**Table of volume per atom, bulk modulus and maximum zone-centre phonon frequency without LO shift for crystals of three elements**

Below are 10 crystals of three elements. Their volume per atom, bulk modulus and maximum zone-centre phonon frequency without LO shift come from calculations with PBE in VASP.

```
crystal  structure  volume per atom (Å³)  bulk modulus (GPa)  max. phonon at Γ, no LO shift (cm⁻¹)
NaCuBr2     P4/mmm                22.971               31.90                                 205.2
Zr3PtS8       R-3m                22.751               37.96                                 320.9
Al4RuMo       Cmmm                14.756              149.05                                 355.8
Bi2SeO2     I4/mmm                19.130               76.79                                 416.7
InBiN2        R-3m                15.111              137.41                                 436.6
LaIn2N3      P-3m1                14.807              135.70                                 506.9
Sc3HfN4      Pm-3m                11.492              221.12                                 526.4
MgPdO2        Pmna                12.392              133.45                                 607.1
Rb3PtO2   P4_2/mnm                26.468               27.06                                 649.3
TaSbO5          Pm                14.125              177.33                                 859.0
```

In most cases, a larger volume per atom goes with a lower bulk modulus. There may be exceptions. An exception is Al4RuMo. Its volume per atom is larger than that of MgPdO2, at 14.756 Å³ against 12.392 Å³. Its bulk modulus is higher, though, at 149.05 GPa against 133.45 GPa. The mean volume per atom is 13.803 Å³ for the 3 crystals that contain nitrogen. It is 18.942 Å³ for the other crystals.